# Films with (11-20) faces: band gap and surface energy

For this report, 8 films with (11-20) faces were studied. Their band gap and surface energy, as calculated with PBE in the unnamed code, are shown in the table.

| crystal | crystal structure | film | band gap (eV) | surface energy (J/m²) |
|---|---|---|---|---|
| MoP(11-20) | WC type | 14.6 Å | 0.00 | 2.40 |
| ZnBe3Te2S2(11-20) | R3m | 3.8 Å | 3.15 | 0.23 |
| Sb(11-20) | R-3m | 6.6 Å | 0.29 | 0.39 |
| GeSnTeSe(11-20) | R3m | 6.4 Å | 0.55 | 0.31 |
| LiSiGe(11-20) | R3m | 5.8 Å | 0.00 | 0.71 |
| Al3In2Sb5(11-20) | R3m | 4.5 Å | 1.28 | 0.36 |
| AlBSb2(11-20) | R3m | 6.1 Å | 0.00 | 0.35 |
| La3ScGe3(11-20) | P-6m2 | 4.7 Å | 0.00 | 0.89 |

When the crystals are compared, those with a larger band gap usually show a lower surface energy, though there may be exceptions. Sb(11-20) and AlBSb2(11-20) go against this tendency. Sb(11-20) has the larger band gap of the two (0.29 eV against 0.00 eV), but its surface energy (0.39 J/m²) is higher than that of AlBSb2(11-20) (0.35 J/m²).